# A table of crystals that contain indium with shear modulus and maximum zone-centre phonon frequency without LO shift

So we have 8 crystals that contain indium. For each, the table shows the shear modulus and maximum zone-centre phonon frequency without LO shift, calculated with SevenNet-l3i5. The code was SevenNet.

```
crystal     structure  shear modulus (GPa)  max. phonon at Γ, no LO shift (cm⁻¹)
ScAlIn2N4          Cm                52.92                                 624.3
In2NiPd        P2_1/m                21.55                                 189.0
GaIn3Sb2P2        R3m                18.45                                 312.1
In4AsP3          P3m1                30.01                                 329.4
In8SbN7            Cm                30.75                                 507.0
Ga2In3AsP4        R3m                35.40                                 344.8
ScAlInN3         C2/m                83.87                                 690.3
GaIn2As2P          Cm                29.60                                 329.2
```

Which crystal has the highest maximum zone-centre phonon frequency without LO shift? That's ScAlInN3, at 690.3 cm⁻¹. The lowest belongs to In2NiPd, at 189.0 cm⁻¹. Now compare the shear modulus with the maximum zone-centre phonon frequency without LO shift. A higher shear modulus mostly comes with a higher maximum zone-centre phonon frequency without LO shift.

Here's an exception. The shear modulus of In2NiPd, 21.55 GPa, is higher than the 18.45 GPa of GaIn3Sb2P2. Even so, the maximum zone-centre phonon frequency without LO shift of In2NiPd is lower: 189.0 cm⁻¹, where GaIn3Sb2P2 has 312.1 cm⁻¹. Average the maximum zone-centre phonon frequency without LO shift over the 3 crystals that contain nitrogen. You get 607.2 cm⁻¹. Over the rest, 300.9 cm⁻¹.